The table lists the maximum atomic spin moment and band gap of 8 crystals of space group R3, calculated with r2SCAN in GPAW. The crystal structures were relaxed beforehand with PBEsol.

```
crystal     max. spin moment of an atom (μB)  band gap (eV)
BaHfFe2O6                              3.941          1.742
BaZrFe2O6                              3.935          1.740
InFe3O6                                4.010          1.499
Sc2TiBiO6                              0.264          0.571
VIr3O6                                 1.823          0.495
MnBe3Au3Hg                             3.966          0.000
MnBe3CdAu3                             3.936          0.000
FeRuBi2O6                              3.903          0.000
```

At 4.010 μB, the maximum atomic spin moment of InFe3O6 is the largest in the set, and at 0.264 μB, that of Sc2TiBiO6 is the smallest. No clear link between the maximum atomic spin moment and the band gap appears in these data. The 4 crystals that contain iron have a mean maximum atomic spin moment of 3.947 μB, the others one of 2.497 μB. The maximum atomic spin moment barely differs between InFe3O6 (4.010 μB) and MnBe3CdAu3 (3.936 μB), while the band gap does: 1.499 eV against 0.000 eV.